# Results for crystals of three elements: density, volume per atom and formation energy

The following table presents the density, volume per atom and formation energy of 12 crystals of three elements, as calculated with RPBE using Quantum ESPRESSO. The mean atomic mass follows from the formula of each compound and is included for reference, not as a calculated result.

| crystal | structure | density (g/cm³) | mean atomic mass (u) | volume per atom (Å³) | formation energy (eV/atom) |
|---|---|---|---|---|---|
| AlBN2 | P3m1 | 3.23 | 16.5 | 8.4 | −0.7677 |
| TiSiN | I-4m2 | 4.29 | 30.0 | 11.6 | −0.4106 |
| V4CN3 | Pm-3m | 6.01 | 32.2 | 8.9 | −0.7410 |
| YAlO3 | R-3c | 5.13 | 32.8 | 10.6 | −3.0936 |
| VCrSi2 | P2_1 | 5.14 | 39.8 | 12.9 | −0.3406 |
| CrMoSi2 | P2_1 | 6.26 | 51.0 | 13.5 | −0.2627 |
| TiMoN | I-4m2 | 7.13 | 52.6 | 12.2 | −0.6918 |
| AlCuRu | half-Heusler | 6.83 | 63.9 | 15.5 | 0.2102 |
| Al3RhRu2 | P-3m1 | 7.79 | 64.3 | 13.7 | −0.8041 |
| Zn2CuAu | Heusler | 10.73 | 97.8 | 15.1 | −0.1462 |
| Cd2BiCl | P-6m2 | 5.50 | 117.3 | 35.4 | −0.3161 |
| CdPtPb | P-43m | 11.24 | 171.6 | 25.4 | −0.1948 |

The largest volume per atom in the table belongs to Cd2BiCl, with 35.4 Å³. The smallest volume per atom is that of AlBN2, with 8.4 Å³. In general, the mean atomic mass tends to be higher where the volume per atom is larger. A counterexample is provided by TiSiN and V4CN3. With a volume per atom of 11.6 Å³, TiSiN exceeds the 8.9 Å³ of V4CN3 in this respect, yet its mean atomic mass is lower: 30.0 u, as opposed to 32.2 u for V4CN3. Among the crystals in the table, 4 contain nitrogen. Their mean volume per atom is 10.3 Å³, compared with 17.8 Å³ for the remainder.